# Table of density and Young's modulus: crystals that contain phosphorus

For 18 crystals that contain phosphorus, density and Young's modulus were calculated with PET-MAD-S 1.6 in UPET, and the table gives the results.

| crystal | density (g/cm³) | Young's modulus (GPa) |
|---|---|---|
| Al6SbAs2P3 (C2) | 3.2 | 102.1 |
| B4PN3 (P-43m) | 3.2 | 588.6 |
| Al3Ga3AsP5 (Cm) | 3.5 | 116.4 |
| GaInSbP (Pmm2) | 5.2 | 75.8 |
| AlGa5As3PN2 (Pm) | 5.0 | 130.5 |
| Lu4As3P (Pm-3m) | 8.9 | 166.7 |
| Rb3KZnP2 (R3m) | 2.7 | 18.0 |
| TiP (rock salt) | 4.2 | 187.6 |
| HfNbP2 (P-3m1) | 8.1 | 210.7 |
| Al3In3Sb2AsP3 (Amm2) | 4.5 | 80.4 |
| Zn2Pb2SbAsP2 (P1) | 6.3 | 69.0 |
| Ga2In2SbAsP2 (P3m1) | 5.1 | 75.6 |
| GaIn2As2P (I-4m2) | 5.2 | 79.6 |
| Al5As4P (Cm) | 3.4 | 103.5 |
| InBAsP (P3m1) | 5.0 | 120.6 |
| Lu2Sc2As3P (I4/mmm) | 6.8 | 159.4 |
| GaIn3Sb3P (R3m) | 5.4 | 60.7 |
| Ca3Ag3AsP2 (P-6) | 5.3 | 102.0 |

Across these crystals, Young's modulus and density appear unrelated.

Not all of these crystals are necessarily possible to make, which these calculations cannot show, and some exist only on paper.